This entry collects electron affinity, ionisation energy and band gap for 11 films that contain sulfur. None of the values is measured: I calculated all of them in GPAW 26.7.0 with HSE06@PBE. Before these calculations I relaxed the crystal structures with a different method, PBEsol.

```
crystal           crystal structure                     film  electron affinity (eV)  ionisation energy (eV)  band gap (eV)
In2S3(0001)                    R-3c                   11.7 Å                     5.7                   7.399          1.694
RbInS2(110)                   I-42d                    5.2 Å                     1.9                   5.578          3.655
PbSO3(010)                   P2_1/m                   10.6 Å                     2.7                   6.916          4.237
Sn2S3(010)                     Pnma                    3.8 Å                     3.3                   6.412          3.071
Pb2TeS(010)                    C2/m                   17.6 Å                     3.7                   4.856          1.176
Ta3P3S2O13(100)                   –   10 Å, S at the surface                     4.2                   6.970          2.819
Pb5TeS4(110)                   I4/m                   20.1 Å                     3.5                   4.485          1.026
Na2S(111)                         –  11 Å, Na at the surface                     1.4                   4.792          3.367
TaAgS3(001)                    Pnma                   12.3 Å                     4.9                   6.282          1.425
Na2SO4(001)                    Fddd                   12.3 Å                     1.8                   8.384          6.631
MgZn2CdS4(11-20)               P3m1                    9.8 Å                     3.4                   6.721          3.365
```

Where one crystal has a larger band gap than another, its electron affinity is usually smaller. The electron affinity of In2S3(0001) is larger than that of Pb5TeS4(110) (5.7 eV against 3.5 eV), even though In2S3(0001) has the larger band gap (1.694 eV against 1.026 eV). Na2S(111) and MgZn2CdS4(11-20) have nearly the same band gap, 3.367 eV and 3.365 eV, but clearly different electron affinities: 1.4 eV and 3.4 eV. A mean band gap of 4.562 eV for the 3 crystals that contain oxygen stands against a mean of 2.347 eV for all others. Of the crystals listed, Na2SO4(001) has the largest band gap, 6.631 eV, and Pb5TeS4(110) the smallest, 1.026 eV.